## Net spin moment per atom and degree of spin polarisation near the Fermi level of crystals of space group P4mm

The table lists the net spin moment per atom and degree of spin polarisation near the Fermi level of 16 crystals of space group P4mm. All values were calculated with LDA in SIESTA 5.4.2. Before these calculations, the structures were relaxed with PBE.

| crystal | net moment per atom (μB) | degree of spin polarisation (%) |
|---|---|---|
| Zr2TiVN4 | 0.1 | 18.3 |
| Zr2HfVN4 | 0.2 | 32.8 |
| SrRu2PbO6 | 0.2 | 9.3 |
| Co2Cu4PtRu | 0.2 | 18.4 |
| Co2Cu4PdPt | 0.5 | 53.1 |
| Ni2PdPt | 0.5 | 61.9 |
| Co2NiCu4Pt | 0.5 | 54.1 |
| Li3Mn2Zn3 | 0.9 | 47.7 |
| HfFeCo3Ni3 | 0.9 | 52.2 |
| Li3Zn3Cr2 | 1.0 | 18.1 |
| MnPdPt2 | 1.0 | 7.3 |
| Fe2Co3Cu3 | 1.2 | 56.8 |
| FeCo3Ni3Pt | 1.2 | 62.5 |
| Fe2PdPt | 1.6 | 49.0 |
| Mn2Fe3Ni4Pt | 1.8 | 38.4 |
| Mn3Co3Pt2 | 2.0 | 29.0 |

Of all entries, FeCo3Ni3Pt has the highest degree of spin polarisation near the Fermi level (62.5 %). MnPdPt2 has the lowest (7.3 %). No clear relation between the degree of spin polarisation near the Fermi level and the net spin moment per atom is apparent in these data. The 5 crystals that contain nickel have a mean degree of spin polarisation near the Fermi level of 53.8 %. The others have a mean of 30.9 %.